Calculated volume per atom and formation energy of crystals of three elements

Using SevenNet at the SevenNet-0 level, we have calculated the volume per atom and formation energy of 11 crystals of three elements. The results are collected in the table below. Unlike the other columns, the mean atomic mass is determined by the formula and not by calculation.

| crystal | mean atomic mass (u) | volume per atom (Å³) | formation energy (eV/atom) |
|---|---|---|---|
| K2ReCl6 (Fm-3m) | 53.01 | 28.58 | -1.3686 |
| Ga5Sb2As3 (Imm2) | 81.69 | 26.05 | -0.2501 |
| InAu2Sb (P-6m2) | 157.63 | 23.78 | -0.1378 |
| YRu2Si2 (I4/mmm) | 69.44 | 16.83 | -0.9316 |
| Zn5CdO6 (R3) | 44.61 | 13.09 | -1.3877 |
| Mg4OF6 (P4_2/nmc) | 20.66 | 10.73 | -3.2735 |
| TaAlO4 (I4_1md) | 45.32 | 10.58 | -2.9294 |
| SnC3O8 (C2) | 23.56 | 9.87 | -1.0296 |
| SiGeO4 (I-4m2) | 27.45 | 9.79 | -2.0645 |
| Al2SiO5 (Cmcm) | 20.26 | 9.48 | -2.8712 |
| MnCoB (Cm) | 41.56 | 8.93 | -0.3367 |

Values of the formation energy range from -3.2735 eV/atom for Mg4OF6 to -0.1378 eV/atom for InAu2Sb. A higher formation energy is, for the most part, accompanied by a higher mean atomic mass. SnC3O8 and TaAlO4 run counter to this tendency. The formation energy of SnC3O8 (-1.0296 eV/atom) exceeds that of TaAlO4 (-2.9294 eV/atom), whereas the mean atomic mass of SnC3O8 (23.56 u) is lower than that of TaAlO4 (45.32 u). Likewise, MnCoB exceeds K2ReCl6 in formation energy, with a higher value of -0.3367 eV/atom against -1.3686 eV/atom, whilst its mean atomic mass of 41.56 u is lower than the 53.01 u obtained for K2ReCl6. The mean formation energy is -2.2593 eV/atom for the 6 crystals that contain oxygen and -0.6050 eV/atom for all others.